Crystals that contain lead: band gap and effective electron mass

Below are SCAN values of band gap and effective electron mass for 6 crystals that contain lead, obtained with VASP 6.6.1. The calculations use structures previously relaxed with PBE. The mean atomic mass requires no calculation beyond the formula.

```json
[
  {"crystal": "Pb5Te4S", "structure": "I4/mmm", "band gap (eV)": 0.62, "electron mass (mₑ)": 0.207, "mean atomic mass (u)": 157.8},
  {"crystal": "Cd5Pb3Te8", "structure": "Cm", "band gap (eV)": 1.15, "electron mass (mₑ)": 0.230, "mean atomic mass (u)": 137.8},
  {"crystal": "Cs2Pb2I3Br3", "structure": "Pmmm", "band gap (eV)": 1.64, "electron mass (mₑ)": 0.189, "mean atomic mass (u)": 130.1},
  {"crystal": "PbBrF", "structure": "P4/nmm", "band gap (eV)": 2.92, "electron mass (mₑ)": 0.460, "mean atomic mass (u)": 102.0},
  {"crystal": "SrSn2PbO6", "structure": "I-42m", "band gap (eV)": 1.81, "electron mass (mₑ)": 0.407, "mean atomic mass (u)": 62.8},
  {"crystal": "Sr2ZrPbO6", "structure": "P4/mbm", "band gap (eV)": 1.40, "electron mass (mₑ)": 0.325, "mean atomic mass (u)": 57.0}
]
```

Crystals with a larger effective electron mass mostly have a larger band gap as well. An exception is Cd5Pb3Te8: its effective electron mass is larger than that of Cs2Pb2I3Br3 (0.230 mₑ against 0.189 mₑ), yet its band gap is smaller (1.15 eV against 1.64 eV).